**Computed outward shift of the neighbours and defect formation energy for point defects in crystals that contain antimony**

Below are outward shift of the neighbours and defect formation energy of 10 point defects in crystals that contain antimony, calculated with MACE-MPA-0+D3(BJ) using MACE.

| crystal | crystal structure | defect | mean outward shift of neighbours (Å) | defect formation energy (eV) |
|---|---|---|---|---|
| BiSbTe2Se | R3m | Bi-on-Sb antisite, +2.4% biaxial strain in the (0001) plane, cell of 35 atoms | 0.04 | -0.34 |
| AgSbBr4 | P2/m | Ag vacancy, cell of 23 atoms | 0.03 | 0.27 |
| In3SbAs2 | P3m1 | In-on-Sb antisite, cell of 24 atoms | -0.04 | 0.96 |
| Ga3In3Sb2As4 | Cm | Ga-on-As antisite (site 4 of 4), cell of 24 atoms | -0.05 | 0.99 |
| In2SbAs | P3m1 | Sb-on-In antisite (next to 1 As and 3 Sb), cell of 36 atoms | 0.06 | 1.08 |
| Sb2Te2Se | R-3m | Te vacancy, cell of 34 atoms | -0.02 | 1.43 |
| Bi2Sb2Te3Se3 | R3m | Sb vacancy (site 2 of 2), cell of 29 atoms | -0.04 | 1.44 |
| Bi5SbTe5Se | P3m1 | Te vacancy (site 1 of 5), cell of 35 atoms | -0.03 | 1.58 |
| Al2SbP | P-4m2 | Al-on-P antisite, cell of 32 atoms | 0.14 | 2.57 |
| Al4SbAs3 | P3m1 | Al vacancy (site 1 of 4), cell of 31 atoms | -0.21 | 3.56 |

The defect formation energy says little about the outward shift of the neighbours here. The outward shift of the neighbours ranges from -0.21 Å for the Al vacancy in Al4SbAs3 to 0.14 Å for the Al-on-P antisite in Al2SbP. Defect energies here are for neutral defects, with atoms exchanged with the pure elements.